**Gap between filled and empty levels, change in volume per atom and maximum atomic spin moment of point defects in crystals that contain sulfur**

The following table gathers 6 point defects in crystals that contain sulfur. For each of them, the gap between filled and empty levels, change in volume per atom and maximum atomic spin moment were obtained by calculation with PBEsol in the unnamed code.

<table>
<tr><th>crystal</th><th>crystal structure</th><th>defect</th><th>gap between filled and empty levels (eV)</th><th>change in volume (%)</th><th>max. spin moment of an atom (μB)</th></tr>
<tr><td>Na4SeSO8</td><td>F222</td><td>N-doped, cell of 28 atoms</td><td>0.67</td><td>1.125</td><td>0.51</td></tr>
<tr><td>Mg2ZnSe2S</td><td>Cmc2_1</td><td>Sb-doped, cell of 48 atoms</td><td>0.34</td><td>1.071</td><td>0.26</td></tr>
<tr><td>KAuS</td><td>Cmcm</td><td>P-doped, cell of 24 atoms</td><td>0.17</td><td>0.503</td><td>0.25</td></tr>
<tr><td>NaCrS2</td><td>R-3m</td><td>P-doped, cell of 28 atoms</td><td>0.09</td><td>0.096</td><td>2.65</td></tr>
<tr><td>MgS</td><td>P6_3mc</td><td>N-doped, cell of 48 atoms</td><td>0.03</td><td>-2.125</td><td>0.45</td></tr>
<tr><td>CsLaS2</td><td>R-3m</td><td>Cd-doped, cell of 28 atoms</td><td>0.00</td><td>-1.919</td><td>0.11</td></tr>
</table>

A larger gap between filled and empty levels mostly goes together with a larger change in volume per atom in this table, although some crystals depart from this. One departure from the rule is found in N-doped MgS, whose gap between filled and empty levels of 0.03 eV is larger than the 0.00 eV of Cd-doped CsLaS2, while its change in volume per atom of -2.125 % is smaller than the -1.919 % of Cd-doped CsLaS2.